### Crystals of space group R3m: shear modulus, longitudinal speed of sound and mean nearest-neighbour distance

Here are shear modulus, longitudinal speed of sound and mean nearest-neighbour distance for 13 crystals of space group R3m. None of these are measured. They were calculated with MACE-MPA-0 in MACE. These calculations do not show whether all of these crystals can be made. Some exist only on paper.

| crystal | shear modulus (GPa) | longitudinal speed of sound (km/s) | mean nearest-neighbour distance (Å) |
|---|---|---|---|
| AlFe3N4 | 48 | 5.9 | 1.85 |
| ZnCuO2 | 23 | 5.2 | 1.98 |
| ZnGaIn3CdO8 | 49 | 5.5 | 2.09 |
| ZrHf2NbO8 | 95 | 6.8 | 2.18 |
| Ge2PbC | 23 | 3.5 | 2.19 |
| ZrHf4C4N | 194 | 6.8 | 2.30 |
| Al3In2As3P2 | 30 | 5.3 | 2.45 |
| Zn2Cd2HgS5 | 19 | 4.0 | 2.46 |
| VTl3Se3S | 9 | 2.3 | 2.56 |
| Fe2NiPt | 49 | 4.5 | 2.56 |
| Cd4HgS5 | 14 | 3.7 | 2.57 |
| Al3InSb3As | 24 | 4.3 | 2.61 |
| GeSnTeS | 15 | 3.2 | 2.80 |

As a rule, a higher shear modulus comes with a higher longitudinal speed of sound. The rule is not strict. Compare Fe2NiPt with Al3In2As3P2. Fe2NiPt has the higher shear modulus: 49 GPa against 30 GPa. Its longitudinal speed of sound is lower, though: 4.5 km/s against 5.3 km/s. 4 crystals here contain sulfur. Their mean longitudinal speed of sound is 3.3 km/s. For the others, it is 5.3 km/s.